## Values of maximum shift of a host atom and defect formation energy across point defects in crystals that contain cadmium

We report the calculated maximum shift of a host atom and defect formation energy of 18 point defects in crystals that contain cadmium. All values come from PET-OMat-S runs in UPET.

```
crystal      crystal structure                                                                        defect  max. shift of a host atom (Å)  defect formation energy (eV)
BeCdGe2As4                 I-4                                           Ge-on-As antisite, cell of 32 atoms                          0.083                         0.701
Cd7Se2S5                   R3m                              Se-on-S antisite (site 1 of 5), cell of 42 atoms                          0.087                         0.057
CdSe                    Cmc2_1  Cd interstitial, −0.8% biaxial strain in the (11-20) plane, cell of 33 atoms                          0.159                         1.708
MgCdSn2O6                   R3                                                  Mg vacancy, cell of 39 atoms                          0.164                         8.674
CdO                  rock salt                                                  Cd vacancy, cell of 31 atoms                          0.166                         3.502
Cd4Hg2SeS5                P3m1                                    Cd vacancy (site 4 of 4), cell of 35 atoms                          0.169                         3.539
MgCd2S3                   P3m1                                                  Mg vacancy, cell of 23 atoms                          0.182                         5.542
Mg3CdO4                  Pm-3m                                                  Mg vacancy, cell of 31 atoms                          0.187                         5.624
MgCd3HgTe5                Imm2                                    Cd vacancy (site 2 of 3), cell of 29 atoms                          0.203                         2.491
RbCdF3        cubic perovskite                                                  Cd vacancy, cell of 39 atoms                          0.223                         6.664
Cr2CdSe4                spinel                                           Cd-on-Cr antisite, cell of 28 atoms                          0.255                         0.919
CdSnPbTe3                 P3m1                          Te vacancy (next to 3 Pb and 3 Sn), cell of 23 atoms                          0.336                         1.567
CdBr2                        –                                           Br vacancy, sheet, cell of 35 atoms                          0.343                         2.184
MgZn3Cd2O6                P3m1                                             Mg interstitial, cell of 37 atoms                          0.380                        −0.669
Be3Cd3SeS5                P3m1                                    Be vacancy (site 3 of 3), cell of 35 atoms                          0.464                         3.402
Cd2SiGeAs4                 I-4                                                  Ge vacancy, cell of 31 atoms                          0.646                         2.534
Cd2TeSe                  P-4m2                                                  Se vacancy, cell of 31 atoms                          0.769                         2.537
Zn2Cd3TeSe4               Imm2                          Se vacancy (next to 3 Cd and 1 Zn), cell of 29 atoms                          0.828                         2.520
```

Among these crystals, the maximum shift of a host atom of the Se vacancy in Zn2Cd3TeSe4 is largest, at 0.828 Å. That of the Ge-on-As antisite in BeCdGe2As4 is smallest, at 0.083 Å. The defect formation energy varies without a discernible dependence on the maximum shift of a host atom.

Each defect is neutral. The reference for exchanged atoms is the corresponding pure element.